The table below lists the volume per atom, density and band gap of 8 crystals of space group C2/c that contain nitrogen, calculated with r2SCAN in VASP. The mean atomic mass needs no calculation, since the formula alone fixes it.

| crystal | volume per atom (Å³) | density (g/cm³) | mean atomic mass (u) | band gap (eV) |
|---|---|---|---|---|
| SrSe2C2N2 | 20.88 | 3.4 | 43 | 3.726 |
| Mg3Al2N4 | 10.74 | 3.1 | 20 | 3.486 |
| Sc3Ga2InN6 | 11.03 | 5.9 | 39 | 2.010 |
| Sc3InN4 | 11.78 | 5.4 | 38 | 1.444 |
| TiTaNbN3 | 10.35 | 9.7 | 61 | 0.000 |
| VWN2 | 9.38 | 11.6 | 66 | 0.000 |
| BaN2 | 18.42 | 5.0 | 55 | 0.000 |
| HfNb3N4 | 10.85 | 9.8 | 64 | 0.000 |

The mean atomic mass mostly falls as the band gap rises. It does not hold for SrSe2C2N2 and Sc3InN4. Here the crystal with the larger band gap, SrSe2C2N2 (3.726 eV against 1.444 eV), is also the one whose mean atomic mass is higher (43 u against 38 u).

Not every crystal here has necessarily been made. Calculations like these cannot tell which ones can be, and some exist only on paper.